Calculated effective hole mass, effective electron mass and minimum optical phonon frequency of crystals that contain carbon

This section collects effective hole mass, effective electron mass and minimum optical phonon frequency for 14 crystals that contain carbon. All values are my own PBE results from VASP.

| crystal | structure | hole mass (mₑ) | electron mass (mₑ) | min. optical phonon at Γ (cm⁻¹) |
|---|---|---|---|---|
| NaCNO | R3m | 2.636 | 0.7 | 112.6 |
| CaCO3 | R-3c | 2.622 | 1.8 | 111.1 |
| SnC2O6 | C222 | 2.507 | 0.6 | -260.4 |
| LiC | Immm | 1.855 | 0.6 | 287.1 |
| Si3CO8 | Cmmm | 1.466 | 0.5 | -651.7 |
| CO2 | P4_12_12 | 1.465 | 1.0 | 155.8 |
| VGaC2 | R3m | 0.977 | 0.6 | 154.5 |
| HfC | P6_3mc | 0.975 | 0.4 | 71.1 |
| SrCN2 | R-3m | 0.916 | 0.6 | 189.0 |
| Si2PbC3 | Imm2 | 0.844 | 0.3 | 152.7 |
| NbInC2 | P6_3mc | 0.751 | 0.5 | 53.6 |
| Si5GeC6 | P31m | 0.664 | 0.4 | 222.0 |
| SiSnC2 | I-42d | 0.403 | 0.3 | 165.5 |
| Zr3Si5C8 | P3m1 | 0.370 | 0.9 | -26.8 |

For these crystals, effective hole mass and minimum optical phonon frequency appear unrelated. At the top end of minimum optical phonon frequency is LiC with 287.1 cm⁻¹. At the bottom end is Si3CO8 with -651.7 cm⁻¹. In the phonon table, I list imaginary frequencies as negative numbers. Any negative entry means the structure is not stable in this form.